**Calculated elastic constant C44, Fermi velocity, elastic constant C12 and lattice parameter a for crystals with the Heusler structure that contain copper**

This table holds the elastic constant C44, Fermi velocity, elastic constant C12 and lattice parameter a of 6 crystals with the Heusler structure that contain copper, calculated with r2SCAN in the unnamed code.

\begin{tabular}{lrrrr}
\hline
crystal & C44 (GPa) & mean Fermi velocity (×10⁵ m/s) & C12 (GPa) & a (Å) \\
\hline
Al2CoCu & 127 & 5.61 & 143 & 5.7766 \\
Al2CuRh & 109 & 8.94 & 157 & 5.9481 \\
ZnCu2Ag & 65 & 12.90 & 131 & 5.9984 \\
Zn2CuAu & 65 & 14.29 & 136 & 6.0922 \\
YInCu2 & 47 & 7.21 & 71 & 6.5963 \\
LuYCu2 & 40 & 5.77 & 54 & 6.8292 \\
\hline
\end{tabular}

On the whole, the elastic constant C12 is higher where the elastic constant C44 is higher. One pair that does not fit is Al2CoCu (elastic constant C44 127 GPa, elastic constant C12 143 GPa) and Al2CuRh (elastic constant C44 109 GPa, elastic constant C12 157 GPa). The elastic constant C44 of Al2CoCu is higher, and still its elastic constant C12 is lower. The elastic constant C12 ranges from 54 GPa for LuYCu2 to 157 GPa for Al2CuRh.